## Crystals of space group P-43m: Debye temperature, Poisson's ratio, shear modulus and volume per atom

What follows are the calculated Debye temperature, Poisson's ratio, shear modulus and volume per atom of 8 crystals of space group P-43m. The method was PET-OMat-S, and the program was UPET.

\begin{tabular}{lrrrr}
\hline
crystal & elastic Debye temperature (K) & Poisson's ratio & shear modulus (GPa) & volume per atom (Å³) \\
\hline
MgZn3Te4 & 204 & 0.304 & 18.13 & 30.8 \\
Hg4SeS3 & 171 & 0.336 & 17.46 & 27.9 \\
Cd4SeS3 & 212 & 0.346 & 17.34 & 27.1 \\
Zn4SeS3 & 330 & 0.288 & 32.40 & 21.0 \\
Zr4Co4Sb3As & 402 & 0.248 & 80.85 & 18.4 \\
Ga3BP4 & 486 & 0.232 & 58.78 & 18.2 \\
Li4Zn4As3P & 429 & 0.194 & 49.78 & 17.2 \\
Li4Ga4Si3Ge & 441 & 0.216 & 44.70 & 17.2 \\
\hline
\end{tabular}

The volume per atom and the Poisson's ratio mostly move together. A larger volume per atom usually comes with a higher Poisson's ratio. The tendency does not hold for MgZn3Te4 and Cd4SeS3. Of the two, MgZn3Te4 has the larger volume per atom, at 30.8 Å³ compared with 27.1 Å³. But its Poisson's ratio of 0.304 is lower than the 0.346 of Cd4SeS3. Of all the crystals here, Cd4SeS3 has the highest Poisson's ratio, at 0.346. Li4Zn4As3P has the lowest, at 0.194. The series Zn4SeS3 0.288, Cd4SeS3 0.346, Hg4SeS3 0.336 swaps one element for the next one down its group. The Poisson's ratio goes up at some steps and down at others.